### Calculated mean nearest-neighbour distance and surface energy of films that contain niobium

This table contains calculated mean nearest-neighbour distance and surface energy for 11 films that contain niobium. Method: PET-OMAD-S. Program: UPET 0.3.1.

```json
[
  {"crystal": "TaNb2C3(001)", "crystal structure": "Immm", "film": "9.5 Å", "mean nearest-neighbour distance (Å)": 2.1504, "surface energy (J/m²)": 3.13},
  {"crystal": "TaNbB2(010)", "crystal structure": "Amm2", "film": "6.5 Å", "mean nearest-neighbour distance (Å)": 2.0715, "surface energy (J/m²)": 3.91},
  {"crystal": "Nb3V2N5(010)", "crystal structure": "Amm2", "film": "14.3 Å", "mean nearest-neighbour distance (Å)": 2.0932, "surface energy (J/m²)": 3.00},
  {"crystal": "Ta2NbGe6(001)", "crystal structure": "C222", "film": "6.8 Å", "mean nearest-neighbour distance (Å)": 2.6615, "surface energy (J/m²)": 1.81},
  {"crystal": "ZrNb2(010)", "crystal structure": "Fmmm", "film": "9.9 Å", "mean nearest-neighbour distance (Å)": 2.7765, "surface energy (J/m²)": 1.71},
  {"crystal": "Nb2SiC(110)", "crystal structure": "P4/mmm", "film": "9.7 Å", "mean nearest-neighbour distance (Å)": 2.2646, "surface energy (J/m²)": 0.48},
  {"crystal": "Zr3HfNb2C3N3(10-10)", "crystal structure": "P31m", "film": "4.8 Å", "mean nearest-neighbour distance (Å)": 2.0624, "surface energy (J/m²)": 2.94},
  {"crystal": "NbP(110)", "crystal structure": "I4_1md", "film": "3.5 Å", "mean nearest-neighbour distance (Å)": 2.4446, "surface energy (J/m²)": 2.35},
  {"crystal": "Ta2Nb3WC6(100)", "crystal structure": "C2/m", "film": "14.1 Å", "mean nearest-neighbour distance (Å)": 2.1607, "surface energy (J/m²)": 3.13},
  {"crystal": "TiNbN2(001)", "crystal structure": "I4_1/amd", "film": "10.7 Å", "mean nearest-neighbour distance (Å)": 2.1089, "surface energy (J/m²)": 1.05},
  {"crystal": "MgTaNbO6(100)", "crystal structure": "P-42_1m", "film": "9.5 Å", "mean nearest-neighbour distance (Å)": 1.9119, "surface energy (J/m²)": 1.09}
]
```

The largest mean nearest-neighbour distance in the table belongs to ZrNb2(010) (2.7765 Å), the smallest mean nearest-neighbour distance to MgTaNbO6(100) (1.9119 Å). No clear relation between surface energy and mean nearest-neighbour distance is seen in this table.